Data for point defects in crystals that contain indium: calculated maximum gap near the Fermi level and maximum atomic spin moment

This table collects calculated maximum gap near the Fermi level and maximum atomic spin moment for 8 point defects in crystals that contain indium. The method throughout is HSE06, and the program is VASP. All structures were first relaxed with PBEsol. Only then were the listed properties calculated, with a different method.

```
crystal      crystal structure                                               defect  max. gap near the Fermi level (eV)  max. spin moment of an atom (μB)
GaInP2                    P3m1  P vacancy (next to 3 Ga and 1 In), cell of 35 atoms                                 0.7                              0.06
Al2Ga2InAs5                R3m           Ga vacancy (site 2 of 2), cell of 29 atoms                                 0.5                              0.17
LiInSi2O6                 C2/c                           Al-doped, cell of 40 atoms                                 4.5                              0.64
InAs               zinc blende                         As vacancy, cell of 31 atoms                                 0.8                              0.02
Al2InAsP2                 P3m1                           Si-doped, cell of 54 atoms                                 1.8                              0.09
AlGa4InP6                   Cm     Ga-on-P antisite (site 2 of 6), cell of 24 atoms                                 0.9                              0.00
InAlN2                    P3m1                           Si-doped, cell of 36 atoms                                 0.3                              0.20
InTe                         –                    Sn-doped, sheet, cell of 36 atoms                                 1.3                              0.15
```

- The maximum atomic spin moment ranges from 0.00 μB for the Ga-on-P antisite in AlGa4InP6 to 0.64 μB for Al-doped LiInSi2O6.
- No clear connection between the maximum gap near the Fermi level and the maximum atomic spin moment can be seen in these data.
- A mean maximum atomic spin moment of 0.05 μB is found for the 3 crystals that contain phosphorus, against 0.24 μB for all other crystals in the table.